For 9 films with (100) faces that contain tin, the table gives the ionisation energy, electron affinity, minimum direct gap and surface energy relative to the bulk and H2. These are calculated values, obtained with PBEsol in VASP.

```
crystal,crystal structure,film,ionisation energy (eV),electron affinity (eV),minimum direct gap (eV),surface energy against bulk and H2 (J/m²)
Si3Sn(100),Pmma,"4.0 Å, H-capped",5.0,3.23,1.81,0.19
Si2Ge3Sn(100),I-4m2,"4.0 Å, H-capped",4.7,3.29,1.38,0.27
GeSn(100),Pmma,"4.3 Å, H-capped",4.9,3.46,1.76,0.35
SiSn(100),Imm2,"8.4 Å, H-capped",4.5,3.50,1.03,0.22
Si5Sn(100),I-4m2,"5.9 Å, H-capped",4.5,3.58,0.97,0.19
SiGe4Sn(100),Imm2,"8.2 Å, H-capped",4.4,3.73,0.70,0.31
SiGeSn(100),Imm2,"8.3 Å, H-capped",4.4,3.74,0.69,0.28
Ge5Sn(100),I-4m2,"8.2 Å, H-capped",4.3,3.76,0.58,0.35
SiGe3Sn2(100),Imm2,"8.3 Å, H-capped",4.4,3.97,0.41,0.32
```

Of all the crystals in the table, Si3Sn(100) has the largest minimum direct gap, 1.81 eV, and SiGe3Sn2(100) the smallest, 0.41 eV. The minimum direct gap and the electron affinity tend to move in opposite directions: crystals with a larger minimum direct gap usually have a smaller electron affinity. GeSn(100) and Si2Ge3Sn(100) go against this. Although GeSn(100) has the larger minimum direct gap of the two (1.76 eV and 1.38 eV), its electron affinity of 3.46 eV is larger than the 3.29 eV of Si2Ge3Sn(100).